The table lists the band gap and effective electron mass of 6 crystals of space group R-3m, as calculated with r2SCAN in VASP. Relaxation of the crystal structures had been carried out with PBEsol in advance. Unlike the other values, the mean atomic mass is obtained from the formula alone.

```json
[
  {"crystal": "Zr2HfTiO8", "band gap (eV)": 2.35, "mean atomic mass (u)": 45, "electron mass (mₑ)": 2.53},
  {"crystal": "CuRhO2", "band gap (eV)": 1.02, "mean atomic mass (u)": 50, "electron mass (mₑ)": 0.56},
  {"crystal": "Mg3ZnSe4", "band gap (eV)": 1.43, "mean atomic mass (u)": 57, "electron mass (mₑ)": 0.28},
  {"crystal": "CsMnCl3", "band gap (eV)": 2.31, "mean atomic mass (u)": 59, "electron mass (mₑ)": 1.41},
  {"crystal": "YIn4N5", "band gap (eV)": 1.01, "mean atomic mass (u)": 62, "electron mass (mₑ)": 0.13},
  {"crystal": "KNa4AuSb2", "band gap (eV)": 0.65, "mean atomic mass (u)": 71, "electron mass (mₑ)": 0.53}
]
```

The band gap ranges from 0.65 eV for KNa4AuSb2 to 2.35 eV for Zr2HfTiO8. Where the mean atomic mass is higher, the band gap is usually smaller. CsMnCl3 does not follow this tendency. Compared with CuRhO2, it has the higher mean atomic mass (59 u against 50 u), but the larger band gap (2.31 eV against 1.02 eV).